The table below lists the change in volume per atom and distance to the site's neighbours of 7 point defects in crystals that contain tellurium. All values were calculated with PBEsol in VASP 6.6.1.

| crystal | crystal structure | defect | change in volume (%) | mean distance to neighbours (Å) |
|---|---|---|---|---|
| TeSe | C2 | 5.56% Br | 0.115 | 3.106 |
| MgHgTeSe | R3m | In-doped, cell of 28 atoms | 0.754 | 2.732 |
| GePbTeS | R3m | In-doped, cell of 28 atoms | -1.338 | 2.706 |
| Cd5Te4S | R3m | Se-doped, cell of 30 atoms | -1.258 | 2.648 |
| Cd3Hg2Te3Se2 | R3m | Al-doped, cell of 30 atoms | -0.432 | 2.642 |
| ZnAg2SnTe4 | I-4 | Ga-doped, cell of 32 atoms | -1.683 | 2.642 |
| PdTe2 | Pa-3 | S-doped, cell of 24 atoms | -1.839 | 2.610 |

Of the crystals in the table, TeSe with 5.56% Br has the largest distance to the site's neighbours, 3.106 Å, and S-doped PdTe2 has the smallest, 2.610 Å. The table suggests a connection between change in volume per atom and distance to the site's neighbours. Crystals with a larger change in volume per atom usually show a larger distance to the site's neighbours as well. The tendency does not hold for every pair. Compare Al-doped Cd3Hg2Te3Se2 and In-doped GePbTeS: Al-doped Cd3Hg2Te3Se2 has the larger change in volume per atom (-0.432 % against -1.338 %), while its distance to the site's neighbours is smaller (2.642 Å against 2.706 Å). Averaged over the 3 crystals that contain selenium, the distance to the site's neighbours comes to 2.827 Å, compared with 2.651 Å for the others.